**Minimum direct gap, elastic constant C33, elastic constant C13 and elastic constant C12 of crystals that contain oxygen**

For 9 crystals that contain oxygen, minimum direct gap, elastic constant C33, elastic constant C13 and elastic constant C12 were calculated with r2SCAN using the unnamed plane-wave code and are tabulated below.

| crystal | structure | minimum direct gap (eV) | C33 (GPa) | C13 (GPa) | C12 (GPa) |
|---|---|---|---|---|---|
| Al2MoO6 | P4_2/mnm | 1.2 | 516 | 142 | 199 |
| HfSi2SnO8 | I-4m2 | 3.7 | 480 | 155 | 65 |
| ScAgO2 | R-3m | 3.3 | 356 | 84 | 69 |
| Sr2GaSbO6 | P4/mmm | 2.0 | 251 | 94 | 96 |
| HfCdO3 | R3c | 3.1 | 230 | 131 | 160 |
| ZnSnO3 | R-3 | 2.3 | 229 | 101 | 156 |
| GaPO4 | I-4 | 5.8 | 58 | 23 | -10 |
| RbKSn2O3 | R-3m | 1.4 | 43 | 6 | 25 |
| Rb3As5O9 | P31m | 3.6 | 27 | 8 | 12 |

At 5.8 eV, the minimum direct gap of GaPO4 is the largest minimum direct gap in the table. At 1.2 eV, that of Al2MoO6 is the smallest minimum direct gap. A larger minimum direct gap tends to go with a lower elastic constant C12, with some exceptions. HfCdO3 is an exception: its minimum direct gap is larger than that of RbKSn2O3 (3.1 eV against 1.4 eV), yet its elastic constant C12 is higher (160 GPa against 25 GPa). The calculations leave open whether every crystal here can be made. Some exist only on paper.